Calculations with r2SCAN in the unnamed plane-wave code give the mean nearest-neighbour distance and density of states near the Fermi level of the 14 films with (111) faces shown in the table.

| crystal | crystal structure | film | mean nearest-neighbour distance (Å) | DOS within 0.2 eV of the Fermi level (states/eV per atom) |
|---|---|---|---|---|
| CoSi2(111) | fluorite | 6.2 Å | 2.27 | 0.6 |
| V(111) | bcc | 12.0 Å | 2.42 | 1.6 |
| Al2Au(111) | antifluorite | 6.9 Å | 2.56 | 0.6 |
| Mo(111) | bcc | 8.1 Å | 2.57 | 0.7 |
| Cu3Au(111) | – | 11 Å, Cu at the surface | 2.59 | 0.4 |
| Nb2Mo9(111) | – | 10 Å, Nb at the surface | 2.64 | 0.9 |
| Ir(111) | fcc | 6.6 Å | 2.67 | 1.2 |
| TiPt3(111) | Cu3Au type | 11.3 Å | 2.67 | 0.4 |
| Cu2Ag3(111) | – | 12 Å, Cu at the surface | 2.71 | 0.3 |
| GdPt3(111) | – | 9 Å, Gd at the surface | 2.85 | 0.8 |
| LaPd3(111) | Cu3Au type | 12.2 Å | 2.90 | 0.3 |
| ThPb3(111) | – | 11 Å, Pb at the surface | 3.28 | 0.7 |
| Th3Na(111) | Cu3Au type | 8.6 Å | 3.45 | 1.8 |
| Th3Y(111) | Cu3Au type | 11.5 Å | 3.46 | 1.2 |

Th3Y(111) has the largest mean nearest-neighbour distance in the table, at 3.46 Å, and CoSi2(111) the smallest, at 2.27 Å. The table shows no clear relation between density of states near the Fermi level and mean nearest-neighbour distance.